The table lists the minimum direct gap and effective hole mass of 9 crystals that contain zirconium, calculated with WC in SIESTA 5.4.2. All calculations use structures relaxed earlier with PBEsol.

```
crystal     structure  minimum direct gap (eV)  hole mass (mₑ)
ZrTiPb2O6        I4mm                    2.571            0.50
ZrSnPb2O6        I4mm                    2.574            0.65
BaSrZr2O6        Amm2                    3.466            1.28
ZrSiC2           P3m1                    0.645            0.47
Ba3ZrSn2O9     P4/mmm                    1.664            1.54
Zr2HfSiO8         I-4                    4.165            2.04
ZrHfPb2O6        I4mm                    2.542            0.56
ZrTi2Pb3O9         Cm                    2.498            0.52
ZrSiO4       I4_1/amd                    4.827            2.27
```

The largest minimum direct gap belongs to ZrSiO4, the smallest to ZrSiC2. The minimum direct gap tends to be larger where the effective hole mass is larger. Compare Ba3ZrSn2O9 and ZrTiPb2O6: the effective hole mass is 1.54 mₑ against 0.50 mₑ, the minimum direct gap 1.664 eV against 2.571 eV, so Ba3ZrSn2O9 combines a larger effective hole mass with a minimum direct gap that is smaller.